The electron affinity, minimum direct gap and ionisation energy in the following table were computed in the unnamed code with r2SCAN+D4, for 6 films with (11-20) faces. The structures used here come from an earlier relaxation with PBEsol, not with the method used for these values.

```
crystal,crystal structure,film,electron affinity (eV),minimum direct gap (eV),ionisation energy (eV)
Al2O3(11-20),R-3,9.6 Å,3.2,4.41,7.639
InF3(11-20),R-3c,5.4 Å,5.9,4.27,10.135
ZnHgSeS(11-20),P3m1,4.0 Å,3.7,2.34,6.053
Zn2Hg3Te4Se(11-20),R3m,8.8 Å,3.9,1.35,5.295
In2AsP(11-20),R3m,10.6 Å,4.0,1.25,5.240
GaInSb2(11-20),R3m,6.7 Å,4.6,0.61,4.770
```

Crystals with a higher ionisation energy mostly have a larger minimum direct gap as well. InF3(11-20) and Al2O3(11-20) go against this. The ionisation energy of InF3(11-20) is higher (10.135 eV against 7.639 eV), but its minimum direct gap is smaller than that of Al2O3(11-20) (4.27 eV against 4.41 eV). Of all the crystals here, InF3(11-20) has the highest ionisation energy (10.135 eV), while GaInSb2(11-20) has the lowest (4.770 eV).